Table of maximum atomic spin moment, band gap and formation energy for crystals of space group Cmcm that contain fluorine

For 7 crystals of space group Cmcm that contain fluorine, we worked out the maximum atomic spin moment, band gap and formation energy. The method was PBEsol, and the program was VASP. The table shows the values. We did not calculate the mean atomic mass. It comes directly from the formula of each crystal.

```json
[
  {"crystal": "NaCoF3", "max. spin moment of an atom (μB)": 2.66, "mean atomic mass (u)": 27.8, "band gap (eV)": 0.0, "formation energy (eV/atom)": -2.0876},
  {"crystal": "NdCN2F", "max. spin moment of an atom (μB)": 2.84, "mean atomic mass (u)": 40.7, "band gap (eV)": 0.2, "formation energy (eV/atom)": -1.6515},
  {"crystal": "Fe4Se3F5", "max. spin moment of an atom (μB)": 3.63, "mean atomic mass (u)": 46.3, "band gap (eV)": 0.0, "formation energy (eV/atom)": -1.0588},
  {"crystal": "NaFeF3", "max. spin moment of an atom (μB)": 3.65, "mean atomic mass (u)": 27.2, "band gap (eV)": 0.0, "formation energy (eV/atom)": -2.2146},
  {"crystal": "Fe4S3F5", "max. spin moment of an atom (μB)": 3.77, "mean atomic mass (u)": 34.5, "band gap (eV)": 0.0, "formation energy (eV/atom)": -1.1456},
  {"crystal": "Fe4O3F5", "max. spin moment of an atom (μB)": 3.84, "mean atomic mass (u)": 30.5, "band gap (eV)": 0.0, "formation energy (eV/atom)": -1.6534},
  {"crystal": "GdCN2F", "max. spin moment of an atom (μB)": 6.79, "mean atomic mass (u)": 43.3, "band gap (eV)": 2.0, "formation energy (eV/atom)": -1.7110}
]
```

- Fe4Se3F5 has the highest formation energy in the table, at -1.0588 eV/atom. NaFeF3 has the lowest formation energy, at -2.2146 eV/atom.
- The formation energy and the mean atomic mass tend to rise together. A crystal with a higher formation energy usually has a higher mean atomic mass too.
- The trend does not hold for Fe4S3F5 and GdCN2F. Fe4S3F5 has a formation energy of -1.1456 eV/atom and GdCN2F one of -1.7110 eV/atom. Still, the mean atomic mass of Fe4S3F5 is lower: 34.5 u against 43.3 u.
- We can follow one element down its group: Fe4O3F5 -1.6534 eV/atom, Fe4S3F5 -1.1456 eV/atom, Fe4Se3F5 -1.0588 eV/atom. The formation energy grows from each crystal to the next.
- The formation energy of NdCN2F (-1.6515 eV/atom) is close to that of Fe4O3F5 (-1.6534 eV/atom). The mean atomic mass is not close, though. It is 40.7 u for NdCN2F and 30.5 u for Fe4O3F5.

PBEsol usually gives band gaps that are smaller than measured values.